Computed volume per atom and density, crystals that contain arsenic

The volume per atom and density shown here were calculated for 12 crystals that contain arsenic with VASP at the PBE level.

```
crystal,volume per atom (Å³),density (g/cm³)
AlIn2Sb2As (Cm),31.9,4.98
BaHfBiAs (R3m),30.5,8.18
AlGaIn2Sb2As2 (P1),29.7,5.03
Sn3As4 (P-43m),28.9,5.39
GaIn4As5 (Imm2),28.4,5.28
AlIn3As4 (P3m1),28.0,4.97
Ga3SbAsP (P3m1),24.8,4.88
Al5GaAs5P (Pm),23.1,3.66
Al3BAs4 (P-4m2),21.0,3.86
ZnGaAuAs2 (P2/m),20.7,7.73
Nb2As3P (C2/m),17.9,6.84
TaAsP (Pmmn),15.7,10.08
```

The largest volume per atom belongs to AlIn2Sb2As with 31.9 Å³, the smallest volume per atom to TaAsP with 15.7 Å³. The table shows no clear relation between density and volume per atom. Density equals mean atomic mass over volume per atom. In units of u and Å³, the factor 1.6605 converts the ratio to g/cm³. Crystals that contain phosphorus, 4 in number, average 20.4 Å³ in volume per atom, compared with 27.4 Å³ for the rest.

As PBE usually gives volumes a little above measured values, the densities are expected to be slightly too low. Whether every crystal listed here can actually be made is not settled by these calculations. Some of them are known only on paper.